### Table of density, mean nearest-neighbour distance and formation energy for crystals of space group R-3m

The data cover 13 crystals of space group R-3m. For each one the table gives the density, mean nearest-neighbour distance and formation energy. We calculated them with SevenNet-0, using SevenNet.

| crystal | density (g/cm³) | mean nearest-neighbour distance (Å) | formation energy (eV/atom) |
|---|---|---|---|
| MnCuTe2 | 7.12 | 2.7755 | -0.0619 |
| MoB2 | 7.04 | 1.9430 | -0.5173 |
| Co2NiRuSi4 | 7.01 | 2.4238 | -0.4712 |
| MgPbSe2 | 6.38 | 2.8730 | -0.8771 |
| NaCrTe2 | 5.15 | 2.8999 | -0.5759 |
| Fe3Co3S8 | 4.81 | 2.1801 | -0.4318 |
| Ti2AlN | 4.26 | 2.2745 | -1.2395 |
| Cs2ClF | 3.74 | 3.2207 | -2.3010 |
| KIF2 | 3.48 | 2.2333 | -1.7978 |
| CaMgO2 | 3.36 | 2.2507 | -2.7737 |
| TiAl4 | 3.15 | 2.8131 | -0.1438 |
| NaLiSb2F12 | 3.02 | 1.9496 | -2.5000 |
| Mg6As3P | 2.83 | 2.6380 | -0.5135 |

The formation energy does not follow the mean nearest-neighbour distance in any clear way in these data. Among these crystals, the mean nearest-neighbour distance of Cs2ClF is largest, at 3.2207 Å. The mean nearest-neighbour distance of MoB2 is smallest, at 1.9430 Å.